This table contains 15 crystals with the wurtzite structure. Their volume per atom and lattice parameter c were computed in GPAW 26.7.0 with revPBE.

| crystal | volume per atom (Å³) | c (Å) |
|---|---|---|
| HfS | 21.26 | 8.210 |
| SnC | 16.60 | 5.901 |
| BeO | 7.26 | 4.454 |
| CdTe | 37.12 | 7.723 |
| InSb | 37.17 | 7.743 |
| MgTe | 35.32 | 7.557 |
| InAs | 30.10 | 7.211 |
| AlAs | 23.98 | 6.686 |
| GaP | 21.68 | 6.474 |
| AlSb | 30.64 | 7.262 |
| SiC | 10.69 | 5.104 |
| InBi | 40.96 | 7.988 |
| SiGe | 22.42 | 6.559 |
| GaAs | 24.48 | 6.743 |
| MgO | 12.49 | 5.173 |

A tendency is seen for the volume per atom to rise with the lattice parameter c: a larger lattice parameter c mostly goes with a larger volume per atom. This tendency is not followed by HfS and InAs. Although HfS has the larger lattice parameter c (8.210 Å, compared with 7.211 Å for InAs), its volume per atom of 21.26 Å³ is smaller than the 30.10 Å³ of InAs. Of all entries, InBi has the largest volume per atom, at 40.96 Å³, while BeO has the smallest, at 7.26 Å³.